The substitution energy, distance to the site's neighbours and change in volume per atom of germanium-doped crystals

The table below lists the substitution energy, distance to the site's neighbours and change in volume per atom of 9 germanium-doped crystals, all calculated with MACE-MPA-0+D3(BJ) in MACE.

| crystal | crystal structure | defect | substitution energy (eV) | mean distance to neighbours (Å) | change in volume (%) |
|---|---|---|---|---|---|
| Al2Ga4InSb7 | Cm | Ge-doped, cell of 28 atoms | 0.78 | 2.70 | 0.2 |
| GaSe | P6_3/mmc | Ge-doped, −0.8% biaxial strain in the (0001) plane, cell of 32 atoms | 0.94 | 2.47 | -0.1 |
| GaInAs2 | R3m | Ge-doped, cell of 28 atoms | 0.68 | 2.47 | -1.7 |
| GaCuSe2 | I-42d | Ge-doped, cell of 32 atoms | 1.32 | 2.47 | 0.2 |
| Al2Ga3As5 | R3m | Ge-doped, cell of 30 atoms | 0.96 | 2.47 | -0.3 |
| AlAs | zinc blende | Ge-doped, cell of 54 atoms | 1.58 | 2.46 | 0.4 |
| SrSi2 | P4_132 | Ge-doped, cell of 24 atoms | -0.01 | 2.44 | 0.8 |
| Sr2NbAlO6 | Fm-3m | Ge-doped, cell of 40 atoms | 4.22 | 1.90 | 0.5 |
| Mg4Si3SnN8 | C2 | Ge-doped, cell of 32 atoms | 2.16 | 1.89 | 1.6 |

On the whole, the distance to the site's neighbours runs against the change in volume per atom, with crystals of larger change in volume per atom mostly showing a smaller distance to the site's neighbours. Comparing Ge-doped Al2Ga4InSb7 with Ge-doped GaInAs2 shows a departure from the tendency: Ge-doped Al2Ga4InSb7 has the larger change in volume per atom (0.2 % versus -1.7 %) but the larger distance to the site's neighbours (2.70 Å versus 2.47 Å). Separating the table into the 5 crystals that contain gallium and the rest gives mean values of the distance to the site's neighbours of 2.52 Å and 2.17 Å respectively.